Using UPET 0.3.1 with PET-OMat-S, we calculated the defect formation energy, outward shift of the neighbours and maximum shift of a host atom for 15 magnesium vacancies. The table shows what came out.

| crystal | crystal structure | defect | defect formation energy (eV) | mean outward shift of neighbours (Å) | max. shift of a host atom (Å) |
|---|---|---|---|---|---|
| MgZn3Se2S2 | P3m1 | Mg vacancy, cell of 31 atoms | 4.07 | -0.13 | 0.16 |
| Mg6ZnO7 | C2/m | Mg vacancy (site 2 of 3), cell of 41 atoms | 7.82 | 0.13 | 0.15 |
| LiMg7 | P-6m2 | Mg vacancy (site 2 of 3), +0.5% biaxial strain in the (0001) plane, cell of 47 atoms | 0.79 | -0.02 | 0.04 |
| Mg2CdHgTe4 | Pm | Mg vacancy (site 2 of 2), cell of 31 atoms | 3.26 | -0.19 | 0.26 |
| CaMg2 | P6_3/mmc | Mg vacancy (12-fold site), cell of 35 atoms | 0.83 | -0.02 | 0.08 |
| Mg2GeSnO6 | R3 | Mg vacancy (site 2 of 2), cell of 39 atoms | 8.50 | 0.14 | 0.27 |
| MgGeN2 | Pna2_1 | Mg vacancy, cell of 31 atoms | 6.26 | 0.16 | 0.24 |
| MgSiP2 | I-42d | Mg vacancy, cell of 31 atoms | 3.36 | -0.18 | 0.21 |
| MgO | wurtzite | Mg vacancy, cell of 35 atoms | 8.42 | 0.20 | 0.27 |
| MgZnGeO4 | I2_12_12_1 | Mg vacancy, cell of 27 atoms | 8.80 | 0.12 | 0.22 |
| MgZnGe2O6 | Pmc2_1 | Mg vacancy, cell of 39 atoms | 8.10 | 0.10 | 0.14 |
| Mg7Al | P-6m2 | Mg vacancy (site 3 of 3), cell of 47 atoms | 0.68 | -0.03 | 0.04 |
| Mg3Sb2 | P-3m1 | Mg vacancy (6-fold site), cell of 44 atoms | 1.32 | 0.08 | 0.11 |
| MgCuBi | half-Heusler | Mg vacancy, cell of 23 atoms | 0.92 | 0.03 | 0.07 |
| SrMgSe2 | R-3m | Mg vacancy, −1.5% biaxial strain in the (0001) plane, cell of 27 atoms | 4.55 | 0.10 | 0.11 |

On the whole, the defect formation energy goes up with the maximum shift of a host atom: where the maximum shift of a host atom is larger, the defect formation energy tends to be higher too. Not every pair fits. The Mg vacancy in Mg2CdHgTe4 has a maximum shift of a host atom of 0.26 Å and the Mg vacancy in MgZnGe2O6 one of 0.14 Å, so the maximum shift of a host atom of the Mg vacancy in Mg2CdHgTe4 is larger, but the defect formation energy of the Mg vacancy in Mg2CdHgTe4 is lower: 3.26 eV, compared with 8.10 eV for the Mg vacancy in MgZnGe2O6. Taking only the 4 crystals that contain germanium, we get a mean maximum shift of a host atom of 0.22 Å. The other crystals give 0.14 Å. All defects are neutral, and their energies refer to atoms exchanged with the pure elements.